## The band gaps of crystals that contain tin

The table below lists the band gaps of 10 crystals that contain tin, as calculated with TPSS in VASP 6.6.1. The crystal structures had been relaxed beforehand with another method, PBEsol. The column for mean atomic mass is included for comparison. It is fixed by the formula rather than obtained from the calculations.

\begin{tabular}{lrrr}
\hline
crystal & structure & mean atomic mass (u) & band gap (eV) \\
\hline
Mg3Sn2O5 & I4/mmm & 39.03 & 1.140 \\
Si4SnC5 & R3m & 29.11 & 0.274 \\
Sn2Pb2TeSeS2 & Pm & 115.31 & 0.000 \\
TiSnPb2O6 & P4/mmm & 67.70 & 1.862 \\
SrSnSb & R3 & 109.36 & 0.000 \\
SiSn2C & Pmm2 & 69.38 & 0.000 \\
SiSn & zinc blende & 73.40 & 0.598 \\
Fe2SnPbO6 & R3 & 53.36 & 0.591 \\
Pd6SnPb & Fm-3m & 120.55 & 0.000 \\
SnPb2TeSe2 & Immm & 136.44 & 0.000 \\
\hline
\end{tabular}

Dividing the table into the 3 crystals that contain oxygen and those that do not gives mean band gap values of 1.198 eV and 0.125 eV respectively. As a rule, though not always, the crystals whose mean atomic mass is higher are those whose band gap is smaller. An exception is TiSnPb2O6: its mean atomic mass is higher than that of Si4SnC5 (67.70 u against 29.11 u), yet its band gap is larger (1.862 eV against 0.274 eV).